The table lists the band gap, effective hole mass and volume per atom of 14 crystals that contain zinc, calculated with r2SCAN in VASP.

| crystal | structure | band gap (eV) | hole mass (mₑ) | volume per atom (Å³) |
|---|---|---|---|---|
| ZnSiO3 | R3c | 4.533 | 2.0 | 8.399 |
| V2ZnO6 | C2/m | 2.460 | 1.3 | 10.961 |
| CaZn3F8 | Pm-3m | 4.560 | 2.1 | 11.116 |
| ZnSn2O3 | C2/m | 1.611 | 0.8 | 16.226 |
| Mg3ZnS4 | R-3m | 2.284 | 1.0 | 17.200 |
| Sr4MgZnN4 | Cmmm | 0.495 | 0.8 | 19.618 |
| KZn4As3 | P4/mmm | 0.376 | 0.5 | 21.741 |
| Zn4CdSe2S3 | R3m | 1.782 | 0.4 | 21.956 |
| Zn3Cd2HgS6 | P3m1 | 1.257 | 0.5 | 22.497 |
| Mg5Zn3Se4S4 | Cm | 2.484 | 0.6 | 23.073 |
| Sr2ZnP2 | I4/mmm | 0.748 | 0.5 | 29.692 |
| ZnCdTe2 | Cm | 1.376 | 0.3 | 31.810 |
| ZnCd3Te3Se | Amm2 | 1.082 | 0.2 | 31.890 |
| Cs2ZnBr4 | Pnma | 4.532 | 1.1 | 38.589 |

KZn4As3 marks the lower end of the band gap values with 0.376 eV, and CaZn3F8 the upper end with 4.560 eV. The table shows a tendency for the band gap to increase along with the effective hole mass. Sr4MgZnN4 departs from this tendency: its effective hole mass is larger than that of Zn4CdSe2S3 (0.8 mₑ against 0.4 mₑ), yet its band gap is smaller (0.495 eV against 1.782 eV).